Below are 15 crystals that contain selenium. The columns give their transverse speed of sound, elastic constant C44, longitudinal speed of sound and Poisson's ratio. These values come from PBEsol+D3 calculations in SIESTA.

```json
[
  {"crystal": "GaTlSe2", "structure": "I4/mcm", "transverse speed of sound (km/s)": 1.669, "C44 (GPa)": 20, "longitudinal speed of sound (km/s)": 3.0, "Poisson's ratio": 0.275},
  {"crystal": "AlTlSe2", "structure": "I4/mcm", "transverse speed of sound (km/s)": 1.744, "C44 (GPa)": 18, "longitudinal speed of sound (km/s)": 3.1, "Poisson's ratio": 0.275},
  {"crystal": "Cd2HgTe2Se", "structure": "I-4m2", "transverse speed of sound (km/s)": 1.387, "C44 (GPa)": 18, "longitudinal speed of sound (km/s)": 3.2, "Poisson's ratio": 0.386},
  {"crystal": "Mg2HgTe2Se", "structure": "I-4m2", "transverse speed of sound (km/s)": 1.421, "C44 (GPa)": 15, "longitudinal speed of sound (km/s)": 3.3, "Poisson's ratio": 0.386},
  {"crystal": "Cd4TeSe3", "structure": "P-43m", "transverse speed of sound (km/s)": 1.534, "C44 (GPa)": 21, "longitudinal speed of sound (km/s)": 3.6, "Poisson's ratio": 0.390},
  {"crystal": "MgGaInSe4", "structure": "R3m", "transverse speed of sound (km/s)": 1.466, "C44 (GPa)": 5, "longitudinal speed of sound (km/s)": 3.6, "Poisson's ratio": 0.402},
  {"crystal": "CdHgSeS", "structure": "P3m1", "transverse speed of sound (km/s)": 1.423, "C44 (GPa)": 12, "longitudinal speed of sound (km/s)": 3.6, "Poisson's ratio": 0.409},
  {"crystal": "ZnCdSe2", "structure": "R3m", "transverse speed of sound (km/s)": 1.722, "C44 (GPa)": 13, "longitudinal speed of sound (km/s)": 3.9, "Poisson's ratio": 0.380},
  {"crystal": "ZnCdSe2", "structure": "P3m1", "transverse speed of sound (km/s)": 1.726, "C44 (GPa)": 14, "longitudinal speed of sound (km/s)": 3.9, "Poisson's ratio": 0.379},
  {"crystal": "Zn3Te2Se", "structure": "P3m1", "transverse speed of sound (km/s)": 1.943, "C44 (GPa)": 18, "longitudinal speed of sound (km/s)": 3.9, "Poisson's ratio": 0.338},
  {"crystal": "MgCdSe2", "structure": "R3m", "transverse speed of sound (km/s)": 1.728, "C44 (GPa)": 12, "longitudinal speed of sound (km/s)": 4.0, "Poisson's ratio": 0.383},
  {"crystal": "Zn4TeSe3", "structure": "P-43m", "transverse speed of sound (km/s)": 2.015, "C44 (GPa)": 31, "longitudinal speed of sound (km/s)": 4.2, "Poisson's ratio": 0.353},
  {"crystal": "MgZnSe2", "structure": "P3m1", "transverse speed of sound (km/s)": 1.853, "C44 (GPa)": 12, "longitudinal speed of sound (km/s)": 4.4, "Poisson's ratio": 0.391},
  {"crystal": "Mg4TeSe3", "structure": "P-43m", "transverse speed of sound (km/s)": 2.027, "C44 (GPa)": 20, "longitudinal speed of sound (km/s)": 4.4, "Poisson's ratio": 0.367},
  {"crystal": "SrMgSe2", "structure": "R-3m", "transverse speed of sound (km/s)": 2.692, "C44 (GPa)": 39, "longitudinal speed of sound (km/s)": 4.7, "Poisson's ratio": 0.253}
]
```

The elastic constant C44 ranges from 5 GPa to 39 GPa. The low end is MgGaInSe4. The high end is SrMgSe2. Crystals with a higher Poisson's ratio mostly have a lower elastic constant C44. This is a tendency, not a strict rule. Compare Cd4TeSe3 with ZnCdSe2 (P3m1). The Poisson's ratio is higher for Cd4TeSe3, at 0.390 against 0.379. The elastic constant C44 of Cd4TeSe3, 21 GPa, is nevertheless higher than that of ZnCdSe2 (P3m1), 14 GPa. Compare also Cd2HgTe2Se with ZnCdSe2 (R3m). The Poisson's ratio is higher for Cd2HgTe2Se, at 0.386 against 0.380. The elastic constant C44 does not follow. For Cd2HgTe2Se it is 18 GPa, and for ZnCdSe2 (R3m) it is 13 GPa, so it is higher for Cd2HgTe2Se.